Worked example with crystals of three elements: band gaps

Below you will find 9 crystals of three elements. Their band gaps were calculated with r2SCAN, and VASP was the program used. One detail to keep in mind is that the crystal structures were relaxed with r2SCAN+rVV10 before these calculations were made. The column with the mean atomic mass is worked out from the formula and is not an output of the calculations.

```
crystal,structure,band gap (eV),mean atomic mass (u)
Ge5SnC2,P3m1,0.00,63
GeSnC2,R3m,0.00,54
WMoSe4,P3m1,0.00,99
Ga2PN,Amm2,0.19,46
ZnSnSe2,P-6m2,0.56,86
WTeSe,P6_3mc,0.96,130
HgPbS2,P3m1,1.00,118
AlGa2N3,Fmm2,1.60,35
Hg2MoO4,C2/c,1.85,80
```

Of the crystals listed, 3 contain tin. Their mean band gap is 0.19 eV, while the others have a mean of 0.93 eV. It is worth checking whether mean atomic mass and band gap are related. For these crystals, no clear link can be seen.